## Calculated Young's modulus, elastic constant C13, mean nearest-neighbour distance and Poisson's ratio of crystals of space group R-3m

The following table gathers 9 crystals of space group R-3m, together with their Young's modulus, elastic constant C13, mean nearest-neighbour distance and Poisson's ratio as calculated at the LDA level in CP2K.

| crystal | Young's modulus (GPa) | C13 (GPa) | mean nearest-neighbour distance (Å) | Poisson's ratio |
|---|---|---|---|---|
| La2GeBr2 | 40.5 | 15.65 | 3.031 | 0.27 |
| SnSb2Te2Se2 | 60.9 | 48.75 | 2.942 | 0.33 |
| In2SbP | 70.4 | 53.28 | 2.795 | 0.33 |
| TiSn3S8 | 71.5 | 24.50 | 2.477 | 0.24 |
| CaGe2 | 92.9 | 33.00 | 2.682 | 0.23 |
| Cd2SeS | 94.3 | 60.28 | 2.729 | 0.31 |
| Ge2TeS | 120.4 | 41.71 | 2.748 | 0.19 |
| AsP3 | 124.9 | 35.45 | 2.315 | 0.18 |
| SiGe | 148.9 | 35.59 | 2.350 | 0.21 |

- The mean nearest-neighbour distance is largest for La2GeBr2, at 3.031 Å, and smallest for AsP3, at 2.315 Å.
- As a rule, though not without exceptions, the crystals whose Young's modulus is higher are those whose mean nearest-neighbour distance is smaller.
- You can see an exception in Ge2TeS and TiSn3S8: Ge2TeS has the higher Young's modulus of the two, 120.4 GPa compared with 71.5 GPa, and still its mean nearest-neighbour distance (2.748 Å) is larger than that of TiSn3S8 (2.477 Å).